All entries in the table come from PET-OMat-S calculations in UPET and give the lattice thermal conductivity at 300 K and density of 12 crystals of space group P-43m.

```
crystal	lattice thermal conductivity at 300 K (W/(m K))	density (g/cm³)
Hf3SnO8	3	9.639
Hf3TiO8	3	9.059
Cd4Te3Se	4	5.452
Zn3HgS4	5	5.013
Al3InSb4	16	4.473
Ga4AsN3	24	5.718
Al3InAs4	24	4.129
Ga3BAs4	26	5.138
GaB3As4	60	5.128
AlB3P4	86	2.721
B4P3N	113	3.042
SiC7	231	3.354
```

The highest density in the table belongs to Hf3SnO8 (9.639 g/cm³), the lowest density to AlB3P4 (2.721 g/cm³). Crystals with a higher density tend to have a lower lattice thermal conductivity at 300 K. Exceptions exist. One is Ga3BAs4, whose density of 5.138 g/cm³ is higher than the 4.473 g/cm³ of Al3InSb4, while its lattice thermal conductivity at 300 K of 26 W/(m K) is higher than the 16 W/(m K) of Al3InSb4. A mean density of 3.774 g/cm³ holds for the 3 crystals that contain aluminium, compared with 5.727 g/cm³ for the remaining ones.